Calculated density, minimum optical phonon frequency, isotopically pure lattice thermal conductivity at 300 K and mean nearest-neighbour distance for crystals of four elements

r2SCAN calculations in the unnamed code supplied the density, minimum optical phonon frequency, isotopically pure lattice thermal conductivity at 300 K and mean nearest-neighbour distance of the 6 crystals of four elements in the following table.

```
crystal	structure	density (g/cm³)	min. optical phonon at Γ (cm⁻¹)	lattice thermal conductivity at 300 K, single isotopes (W/(m K))	mean nearest-neighbour distance (Å)
AlGaIn4As6	P3m1	5.24	31	15.42	2.5567
AlGa2InSb4	P3m1	5.22	33	16.19	2.6845
Ga6SbAs3P2	P3m1	5.01	38	24.20	2.4289
AlGa3InAs5	R3m	5.04	41	21.13	2.4683
ZnSnAsP	I2_12_12_1	5.04	75	24.78	2.4428
Ba2HfTiO6	Fm-3m	7.29	123	7.60	2.1792
```

No crystal in the table exceeds Ba2HfTiO6 in density (7.29 g/cm³), and none falls below Ga6SbAs3P2 (5.01 g/cm³). The isotopically pure lattice thermal conductivity at 300 K and the density broadly run against each other: crystals whose isotopically pure lattice thermal conductivity at 300 K is higher mostly have a lower density. The tendency fails for ZnSnAsP relative to Ga6SbAs3P2: the isotopically pure lattice thermal conductivity at 300 K is higher for ZnSnAsP (24.78 W/(m K), as against 24.20 W/(m K)), whereas the density is higher (5.04 g/cm³, as against 5.01 g/cm³).